Results for crystals of space group Cm: band gap and effective hole mass

Below are band gap and effective hole mass for 6 crystals of space group Cm, as obtained from calculations with PBEsol in VASP. The column for mean atomic mass is computed from the formula alone. Measured band gaps are usually larger than those calculated with PBEsol.

| crystal | mean atomic mass (u) | band gap (eV) | hole mass (mₑ) |
|---|---|---|---|
| Al4GaBN6 | 22.71 | 3.8 | 0.8 |
| Ga4InP5 | 54.86 | 1.4 | 0.2 |
| Al5GaAs6 | 54.51 | 1.3 | 0.2 |
| YGa2BN4 | 36.90 | 1.1 | 1.4 |
| GaSb2N3 | 59.21 | 0.7 | 0.7 |
| AlIn4As2P3 | 72.90 | 0.6 | 0.1 |

Crystals with a larger band gap tend to have a lower mean atomic mass. The tendency does not hold for Ga4InP5 compared with YGa2BN4. With band gap values of 1.4 eV and 1.1 eV, their mean atomic masses are 54.86 u and 36.90 u, so the mean atomic mass of Ga4InP5 is higher. The largest band gap in the table belongs to Al4GaBN6 (3.8 eV), the smallest to AlIn4As2P3 (0.6 eV).